For 8 films that contain germanium we collect here the work function and net spin moment per atom, obtained from calculations with PBE in GPAW.

| crystal | crystal structure | film | work function (eV) | net moment per atom (μB) |
|---|---|---|---|---|
| MnFeGe4(100) | I422 | 8.9 Å | 4.512 | 0.52 |
| MnNi2Ge(110) | Heusler | 6.2 Å | 4.569 | 1.10 |
| MnGaGe(100) | P4/nmm | 9.9 Å | 4.502 | 0.79 |
| MnGe(001) | P2_13 | 4.8 Å | 4.509 | 1.38 |
| CoNi2Ge3(010) | – | 10 Å, Co at the surface | 4.584 | 0.11 |
| CrGeTe2(10-10) | P-3m1 | 7.2 Å | 4.312 | 0.99 |
| TiNi4Si2Ge(010) | – | 12 Å, Ti at the surface | 4.109 | 0.05 |
| MnNi2Ge2(001) | Cmcm | 5.0 Å | 4.893 | 0.63 |

Of the crystals in the table, MnNi2Ge2(001) has the largest work function, at 4.893 eV, and TiNi4Si2Ge(010) the smallest, at 4.109 eV. Knowing the net spin moment per atom of a crystal here tells us little about its work function, since the two do not appear to be related in any clear way. If we separate out the 5 crystals that contain manganese, their mean work function comes to 4.597 eV, while the rest average 4.335 eV.